Listed below are the band gaps of 10 crystals that contain gallium, as calculated in GPAW with PBEsol+SOC. Prior to these calculations, the crystal structures were relaxed with PBEsol. Unlike the other columns, the mean atomic mass is not calculated but is determined by the formula alone.

| crystal | band gap (eV) | mean atomic mass (u) |
|---|---|---|
| AlGa2P3 (Cm) | 1.4 | 43 |
| LaGaO3 (cubic perovskite) | 3.3 | 51 |
| AlGaSbAs (Pmm2) | 0.0 | 73 |
| AlGa2InAs3P (Pm) | 0.7 | 67 |
| GaAlP2 (P-4m2) | 1.4 | 40 |
| GaAlSb2 (P-4m2) | 0.2 | 85 |
| GaIn2Sb3 (P3m1) | 0.0 | 111 |
| AlGa5As2P4 (Cm) | 1.3 | 54 |
| Ti2AlGa (Pmmm) | 0.0 | 48 |
| GaIn3Sb2AsP (Pmm2) | 0.0 | 95 |

A mean band gap of 0.1 eV is found for the 4 crystals that contain antimony, compared with 1.3 eV for the rest of the table. A tendency can be observed for the band gap to be smaller in crystals whose mean atomic mass is higher, though not without exceptions. AlGa2InAs3P departs from this tendency: its mean atomic mass is higher than that of Ti2AlGa (67 u against 48 u), yet its band gap is larger (0.7 eV against 0.0 eV).